# Crystals of space group F-43m that contain oxygen: maximum zone-centre phonon frequency without LO shift, minimum optical phonon frequency and lattice parameter a

For 12 crystals of space group F-43m that contain oxygen I calculated maximum zone-centre phonon frequency without LO shift, minimum optical phonon frequency and lattice parameter a with MACE-MPA-0. The runs were done in MACE, and the results are in the table. The mean atomic mass is not a calculated result. It follows directly from the formula.

| crystal | max. phonon at Γ, no LO shift (cm⁻¹) | min. optical phonon at Γ (cm⁻¹) | a (Å) | mean atomic mass (u) |
|---|---|---|---|---|
| SrYTaZnO6 | 855.2 | −290.5 | 8.008 | 52 |
| KLaZrHfO6 | 830.8 | −235.8 | 8.296 | 54 |
| SrScTaZnO6 | 858.9 | −326.2 | 7.973 | 47 |
| CaTaFePbO6 | 736.4 | −185.3 | 8.019 | 58 |
| LiScIr4O8 | 519.8 | 80.7 | 8.704 | 68 |
| NaCaNbBiO6 | 798.6 | −220.2 | 8.412 | 46 |
| BaFePbBiO6 | 617.8 | −153.5 | 8.322 | 71 |
| CaZnRh4O8 | 571.5 | 127.8 | 8.826 | 46 |
| Sc4ZnCdO8 | 621.8 | 115.8 | 8.943 | 35 |
| SrCaScIrO6 | 796.4 | −175.9 | 8.030 | 46 |
| BaSrTiRuO6 | 719.0 | 79.4 | 8.011 | 47 |
| SrNdTaZnO6 | 838.3 | −257.3 | 8.050 | 57 |

Of all entries, Sc4ZnCdO8 has the largest lattice parameter a, at 8.943 Å. SrScTaZnO6 has the smallest, at 7.973 Å. Minimum optical phonon frequency tends to follow lattice parameter a: the entries with a larger lattice parameter a mostly show a higher minimum optical phonon frequency. KLaZrHfO6 and BaSrTiRuO6 do not fit the tendency. The lattice parameter a of KLaZrHfO6 is larger (8.296 Å against 8.011 Å), while its minimum optical phonon frequency is lower (−235.8 cm⁻¹ against 79.4 cm⁻¹). Splitting the table, the 5 crystals that contain strontium average 8.014 Å in lattice parameter a, against 8.503 Å for all others. In this table an imaginary frequency is listed as a negative number. Any such entry shows that the structure, as given, is not stable. Not all of these crystals are necessarily makeable. The calculations don't address that, and some exist only on paper.